Below are 9 crystals of space group Immm with their bulk modulus, formation energy and shear modulus. All values are calculated, with MACE-MPA-0 in MACE.

```
crystal      bulk modulus (GPa)  formation energy (eV/atom)  shear modulus (GPa)
Ta2CrC3                     308                      -0.377                  150
Ti2NbN3                     268                      -1.509                  129
Ta3NbAl4O16                 200                      -3.007                  109
TiNb2N3                     287                      -1.237                  106
LuIn2N3                     167                      -0.514                  100
Mg3Cd2O5                    136                      -2.104                   68
TiTaGe2                     174                      -0.293                   63
Ni3Pd2                      180                       0.045                   62
In3Au                        41                      -0.073                    5
```

- Where the shear modulus is higher, the bulk modulus tends to be higher too.
- The tendency does not hold for LuIn2N3 and Ni3Pd2. The shear modulus of LuIn2N3 is higher (100 GPa against 62 GPa), but its bulk modulus (167 GPa) is lower than that of Ni3Pd2 (180 GPa).
- Of the crystals listed, Ta2CrC3 has the highest bulk modulus (308 GPa) and In3Au the lowest bulk modulus (41 GPa).